Single layers: band gap, electron affinity and ionisation energy

Calculations with optB86b-vdW, run in VASP, supplied the band gap, electron affinity and ionisation energy of the 9 single layers collected in the table below. All values refer to crystal structures that were relaxed beforehand with PBE.

| crystal | band gap (eV) | electron affinity (eV) | ionisation energy (eV) |
|---|---|---|---|
| InS | 1.662 | 4.83 | 6.5 |
| CoCl2 | 0.235 | 6.23 | 6.5 |
| Hf3SeS5 | 1.062 | 5.21 | 6.3 |
| HfTiS4 | 0.458 | 5.78 | 6.2 |
| WMo3S8 | 1.693 | 4.37 | 6.1 |
| SnPS3 | 1.599 | 4.35 | 5.9 |
| W3MoS8 | 1.755 | 4.18 | 5.9 |
| WS2 | 1.821 | 4.06 | 5.9 |
| SiPS3 | 1.500 | 4.12 | 5.6 |

Broadly speaking, a larger electron affinity goes hand in hand with a higher ionisation energy in this table. Not every crystal follows suit. Although HfTiS4 exceeds InS in electron affinity, with 5.78 eV against 4.83 eV, its ionisation energy of 6.2 eV is lower than that of InS, which is 6.5 eV.